**Results for crystals with the Heusler structure: maximum zone-centre phonon frequency without LO shift, density of states near the Fermi level and lattice parameter a**

You'll find 10 crystals with the Heusler structure listed below together with their maximum zone-centre phonon frequency without LO shift, density of states near the Fermi level and lattice parameter a, each calculated with LDA using Quantum ESPRESSO.

| crystal | max. phonon at Γ, no LO shift (cm⁻¹) | DOS within 0.2 eV of the Fermi level (states/eV per atom) | a (Å) |
|---|---|---|---|
| Al2CuAg | 245.27 | 0.4 | 6.09 |
| TaInNi2 | 201.91 | 0.5 | 6.04 |
| YInAg2 | 170.98 | 0.3 | 6.79 |
| Li2AgPd | 439.79 | 0.2 | 5.91 |
| Li2AuPd | 454.94 | 0.2 | 5.87 |
| TiInAg2 | 186.87 | 0.6 | 6.47 |
| Al2CoCu | 338.86 | 0.5 | 5.71 |
| LiCu2Si | 460.21 | 0.2 | 5.60 |
| Al2CuRh | 317.72 | 0.3 | 5.89 |
| HfInPd2 | 159.94 | 0.6 | 6.44 |

There is a general tendency for the maximum zone-centre phonon frequency without LO shift to be lower where the lattice parameter a is larger. Al2CuAg has a larger lattice parameter a than TaInNi2 (6.09 Å against 6.04 Å), but its maximum zone-centre phonon frequency without LO shift, 245.27 cm⁻¹, is higher than that of TaInNi2, 201.91 cm⁻¹.

Li2AgPd and Al2CuRh have almost the same lattice parameter a (5.91 Å and 5.89 Å), but their maximum zone-centre phonon frequency without LO shift differs clearly (439.79 cm⁻¹ against 317.72 cm⁻¹). LiCu2Si has the highest maximum zone-centre phonon frequency without LO shift in the table, at 460.21 cm⁻¹, and HfInPd2 the lowest, at 159.94 cm⁻¹.